Here we list 8 crystals with the cubic perovskite structure that contain oxygen together with their band gap and lattice parameter a. The values are results of RPBE calculations that we run in GPAW 26.7.0.

| crystal | band gap (eV) | a (Å) |
|---|---|---|
| BaTiO3 | 1.73 | 4.065 |
| CaTiO3 | 1.89 | 3.923 |
| SrTiO3 | 1.83 | 3.977 |
| TiGeO3 | 1.96 | 3.912 |
| PbTiO3 | 1.70 | 4.003 |
| MgTiO3 | 1.68 | 3.867 |
| BaSnO3 | 0.26 | 4.213 |
| BaZrO3 | 3.14 | 4.259 |

In this table, band gap and lattice parameter a show no clear relation. The series MgTiO3 3.867 Å, CaTiO3 3.923 Å, SrTiO3 3.977 Å, BaTiO3 4.065 Å replaces one element by the next one down its group, and the lattice parameter a grows each time. For lattice parameter a, the values run between 3.867 Å for MgTiO3 and 4.259 Å for BaZrO3.